### Results for crystals of space group P4/mmm that contain ruthenium: mean nearest-neighbour distance and density

Calculations with vdW-DF-C09 in SIESTA 5.4.2 gave the mean nearest-neighbour distance and density listed here for 6 crystals of space group P4/mmm that contain ruthenium.

| crystal | mean nearest-neighbour distance (Å) | density (g/cm³) |
|---|---|---|
| PtRu | 2.707 | 17.27 |
| Ti5Ru3 | 2.633 | 7.66 |
| Al3RhRu2 | 2.581 | 7.99 |
| Ba2ZrRuO6 | 2.192 | 6.82 |
| Ba2RuPbO6 | 2.203 | 7.60 |
| TaAlRu2 | 2.658 | 11.70 |

The mean nearest-neighbour distance ranged from 2.192 Å for Ba2ZrRuO6 to 2.707 Å for PtRu. As a tendency, crystals with a larger mean nearest-neighbour distance also showed a higher density. This did not hold for Ti5Ru3 and Al3RhRu2. Ti5Ru3 had a larger mean nearest-neighbour distance (2.633 Å, against 2.581 Å for Al3RhRu2), and yet its density was lower: 7.66 g/cm³ against 7.99 g/cm³.